## Point defects in crystals that contain molybdenum and their maximum gap near the Fermi level and change in volume per atom

Listed here are 13 point defects in crystals that contain molybdenum with their maximum gap near the Fermi level and change in volume per atom, each obtained from a rev-vdW-DF2 calculation in VASP.

\begin{tabular}{lrrrr}
\hline
crystal & crystal structure & defect & max. gap near the Fermi level (eV) & change in volume (\%) \\
\hline
W2Mo2Te5Se3 & P3m1 & Cl-doped, cell of 36 atoms & 0.44 & -1.358 \\
WMoSe4 & P-6m2 & P-doped, cell of 24 atoms & 0.49 & -1.326 \\
WMoS4 & P-6m2 & N-doped, −1\% biaxial strain in the (0001) plane, cell of 24 atoms & 0.25 & -0.941 \\
W3MoSe5S3 & P3m1 & P-doped, cell of 36 atoms & 0.30 & -0.748 \\
W3MoSe4S4 & Pm & P-doped, cell of 24 atoms & 0.34 & -0.626 \\
Mo2TeSe2S & P3m1 & 12.5\% Cl & 0.38 & -0.259 \\
Mo2SeS3 & Imm2 & W-doped, cell of 24 atoms & 0.83 & 0.154 \\
Mo4TeSe3S4 & Pm & 12.5\% Nb & 0.50 & 0.201 \\
WMoTe2Se2 & P3m1 & Nb-doped, cell of 24 atoms & 0.27 & 0.317 \\
Mo2Se3S & P3m1 & Sb-doped, cell of 24 atoms & 0.54 & 0.805 \\
Mo4Te5Se3 & Pm & I-doped, cell of 24 atoms & 0.58 & 0.848 \\
MoS2 & P6\_3/mmc & 25\% Cl & 0.25 & 1.639 \\
Mo4Te5S3 & Cm & I-doped, cell of 24 atoms & 0.30 & 2.441 \\
\hline
\end{tabular}

The 10 crystals that contain selenium have a mean maximum gap near the Fermi level of 0.47 eV, and the others one of 0.27 eV. As far as this table goes, knowing the maximum gap near the Fermi level says little about the change in volume per atom.